I run PBEsol calculations in GPAW 26.7.0 for 17 crystals that contain arsenic, and the table shows the resulting minimum optical phonon frequency and elastic constant C13.

```
crystal      structure  min. optical phonon at Γ (cm⁻¹)  C13 (GPa)
AlBAsN             R3m                           151.27         52
NaTiAs          P4/nmm                           125.95         35
Al4AsP3          I-42m                           118.81         64
Ca4As2O         I4/mmm                           103.54         30
SrLiAs           P-6m2                            93.43         10
AlGa2As3         I-4m2                            70.47         52
Ga5Sb4As           I-4                            67.32         41
Sr2AsBr           R-3m                            66.15         19
AlInAsP           P3m1                            63.82         38
Al2BAs3           P3m1                            61.28         45
Al4As3P           P3m1                            57.15         39
AlGaBAs3          P3m1                            57.14         44
Al2InAs2N        I-4m2                            54.94         66
GaInAs2           P3m1                            43.25         32
AlInSbAs          P3m1                            35.89         28
Al3Bi2As          P3m1                            30.62         27
In3AgAs2Te2      P-4m2                            28.28         42
```

I see no clear relation between the minimum optical phonon frequency and the elastic constant C13 in this table. The elastic constant C13 is highest for Al2InAs2N, at 66 GPa, and lowest for SrLiAs, at 10 GPa.